**Calculated change in volume per atom and distance to the site's neighbours of point defects in crystals that contain indium**

This page gives calculated change in volume per atom and distance to the site's neighbours for 16 point defects in crystals that contain indium. The calculations were done in VASP 6.6.1 at the PBEsol level.

```
crystal      crystal structure                                           defect  change in volume (%)  mean distance to neighbours (Å)
GaInSb2                   P3m1                                         11.1% Pb                   1.9                            2.952
InSb                     I-4m2  12.5% Sn, +1% biaxial strain in the (001) plane                   1.2                            2.890
Ga2InSb2As                P3m1                       Pb-doped, cell of 24 atoms                   3.1                            2.854
AlGa2In3Sb6                 Cm                       Sn-doped, cell of 24 atoms                   1.1                            2.851
Al2GaIn3P6                P3m1                                         16.7% Sn                   4.5                            2.797
Al2Ga3InSb6               P3m1                       Cd-doped, cell of 36 atoms                   0.4                            2.755
In2AsP                   P-4m2                       Se-doped, cell of 24 atoms                   2.3                            2.729
Ga2In5P7                  Imm2                       Pb-doped, cell of 28 atoms                   1.7                            2.690
InTe                    I4/mcm                       Se-doped, cell of 32 atoms                  -0.9                            2.642
AlInSbP                   Pmm2                       Mg-doped, cell of 32 atoms                   0.8                            2.638
GaInP2                      Cm                                           25% Sn                   1.1                            2.575
Ga3In3Sb5P                  Pm                                           20% Si                  -4.6                            2.556
In2S3                       Cc                                           25% Mg                   1.0                            2.453
Ga2InAs3                    R3                       Si-doped, cell of 24 atoms                  -1.9                            2.391
InN                   wurtzite                                          12.5% C                   1.0                            2.168
AlIn2N3                     Cm                                           25% Si                  -0.2                            1.825
```

Of all crystals in the table, Al2GaIn3P6 with 16.7% Sn has the largest change in volume per atom (4.5 %) and Ga3In3Sb5P with 20% Si the smallest change in volume per atom (-4.6 %). There is a rough trend that the distance to the site's neighbours is larger where the change in volume per atom is larger. The trend breaks for GaInP2 with 25% Sn and Cd-doped Al2Ga3InSb6. GaInP2 with 25% Sn has a change in volume per atom of 1.1 % and Cd-doped Al2Ga3InSb6 one of 0.4 %, yet the distance to the site's neighbours is 2.575 Å for GaInP2 with 25% Sn and 2.755 Å for Cd-doped Al2Ga3InSb6, so smaller for GaInP2 with 25% Sn. We see this again for InN with 12.5% C compared with Se-doped InTe: the change in volume per atom is 1.0 % for InN with 12.5% C and -0.9 % for Se-doped InTe, so InN with 12.5% C has the larger change in volume per atom, but the distance to the site's neighbours of InN with 12.5% C is smaller at 2.168 Å versus 2.642 Å.